Using UPET at the PET-OMat-S level, I obtained the mean nearest-neighbour distance and density of 13 crystals that contain hafnium, as listed below. The mean atomic mass is not a result of my calculations. It follows directly from the formula.

| crystal | structure | mean nearest-neighbour distance (Å) | mean atomic mass (u) | density (g/cm³) |
|---|---|---|---|---|
| HfV2SiC2 | P3m1 | 2.190 | 55 | 7.620 |
| ZrHfO4 | Pban | 2.062 | 56 | 8.100 |
| Hf2NbSnO8 | Amm2 | 2.052 | 58 | 8.307 |
| HfZnO3 | R3c | 2.014 | 58 | 8.166 |
| Ce3HfO8 | P4/mmm | 2.309 | 61 | 7.817 |
| HfTiC2 | R-3m | 2.232 | 63 | 9.122 |
| Zr2Hf2NbN5 | I4/mmm | 2.248 | 70 | 9.938 |
| Hf3Ti4TaSi8 | Pm | 2.527 | 71 | 7.424 |
| HfV3Co4 | Im-3m | 2.575 | 71 | 8.957 |
| HfNb2WSi4 | Pm | 2.533 | 83 | 8.775 |
| HfTa6NbSi8 | Amm2 | 2.665 | 99 | 10.058 |
| Hf2Ge2PI | P4mm | 2.751 | 110 | 9.099 |
| HfNb | CsCl type | 2.961 | 136 | 11.276 |

The mean nearest-neighbour distance is largest for HfNb, with 2.961 Å, and smallest for HfZnO3, with 2.014 Å. In most cases, the crystal with the larger mean nearest-neighbour distance also has the higher mean atomic mass. Not every pair follows this. For HfV2SiC2 the mean nearest-neighbour distance is 2.190 Å and for HfZnO3 it is 2.014 Å, so HfV2SiC2 has the larger mean nearest-neighbour distance, yet the mean atomic mass of HfV2SiC2, 55 u, is lower than that of HfZnO3, 58 u. I cannot tell from these calculations whether every crystal here can actually be made. Some of them are known only on paper.